For 9 crystals of space group Pmc2_1 that contain germanium, the density, lattice parameter c and formation energy were calculated with SevenNet-0 using SevenNet, and the results are given below.

| crystal | density (g/cm³) | c (Å) | formation energy (eV/atom) |
|---|---|---|---|
| Ir4Si3Ge | 12.870 | 5.606 | -0.62 |
| PtRuSiGe | 10.664 | 5.691 | -0.56 |
| Pd2SiGe | 8.266 | 5.701 | -0.51 |
| Co4Si3Ge | 6.745 | 5.480 | -0.48 |
| NiPdSiGe | 7.738 | 5.533 | -0.46 |
| CoNiSiGe | 7.161 | 5.304 | -0.41 |
| Co2SiGe | 7.286 | 5.457 | -0.40 |
| Ni3PtGe4 | 9.548 | 5.391 | -0.35 |
| CoNiGe2 | 8.177 | 5.364 | -0.29 |

Of all entries, CoNiGe2 has the highest formation energy, -0.29 eV/atom, and Ir4Si3Ge the lowest, -0.62 eV/atom. In this table, the lattice parameter c tends to fall as the formation energy rises. Compare Pd2SiGe and Ir4Si3Ge: the formation energy is -0.51 eV/atom for Pd2SiGe and -0.62 eV/atom for Ir4Si3Ge, yet the lattice parameter c of Pd2SiGe, 5.701 Å, is larger than that of Ir4Si3Ge, 5.606 Å.